**Calculated band gap and effective electron mass, crystals of space group Pmm2 that contain oxygen**

Calculations with PBEsol in VASP 6.6.1 gave the band gap and effective electron mass of 18 crystals of space group Pmm2 that contain oxygen, which are listed in the table. No calculation was needed for the mean atomic mass, which followed from the formula.

| crystal | band gap (eV) | mean atomic mass (u) | electron mass (mₑ) |
|---|---|---|---|
| LiZr2BiO6 | 2.630 | 49.4 | 1.14 |
| SrCaHf2O6 | 3.843 | 58.1 | 0.74 |
| KScSn2O6 | 1.575 | 41.7 | 0.29 |
| Ca2Zn2SO3 | 1.230 | 36.4 | 0.29 |
| Ba2SrHf3O9 | 3.567 | 69.4 | 0.47 |
| ScZr2AuO6 | 1.453 | 52.0 | 0.41 |
| ZrHfPb2O6 | 2.151 | 78.0 | 0.32 |
| Zr3SiO8 | 2.676 | 35.8 | 0.56 |
| Sr2LaNbO6 | 2.431 | 50.3 | 0.54 |
| ZrSn2Pb3O9 | 1.804 | 72.9 | 0.39 |
| LiZr2AlO6 | 2.175 | 31.2 | 0.54 |
| Ca2LaTaO6 | 2.251 | 49.6 | 0.59 |
| KScZr2O6 | 3.578 | 36.2 | 0.71 |
| MgZr2PbO6 | 2.727 | 51.0 | 0.55 |
| LiInSn2O6 | 0.878 | 45.5 | 0.21 |
| HfSi2Ge3Sn2O16 | 1.781 | 39.4 | 0.28 |
| ZrHfSn2O8 | 2.892 | 52.9 | 0.88 |
| Ca2LaNbO6 | 2.295 | 40.8 | 0.63 |

In most pairs of crystals, the one with the larger effective electron mass also had the larger band gap. Ca2LaNbO6 and Ba2SrHf3O9 did not fit this. The effective electron mass of Ca2LaNbO6 was larger (0.63 mₑ against 0.47 mₑ), but its band gap, 2.295 eV, was smaller than the 3.567 eV of Ba2SrHf3O9.